### Exercise: mean nearest-neighbour distances for a set of crystals of space group R3m

The mean nearest-neighbour distances of 7 crystals of space group R3m appear in the table that follows. They come from calculations with PET-OMat-S, carried out in UPET 0.3.1. We should add that the mean atomic mass comes from the formula of each crystal rather than from the calculations. Calculations of this kind do not show whether all of these crystals can be made, and some of them exist only on paper.

```
crystal,mean nearest-neighbour distance (Å),mean atomic mass (u)
AlAgAu,2.659,110.6
Hf2CoCuGe2,2.499,104.1
ZnHgSeS,2.447,94.3
Ga4AsP2N,2.250,53.7
Mn2NiAuBi2,2.664,130.6
AlGaPN,2.050,35.4
NaCNO,1.522,16.3
```

Without a single exception, each crystal occupies the same position whether the table is ordered by mean atomic mass or by mean nearest-neighbour distance. At one end of the range of mean nearest-neighbour distances stands Mn2NiAuBi2, with 2.664 Å. At the other end is NaCNO, with 1.522 Å.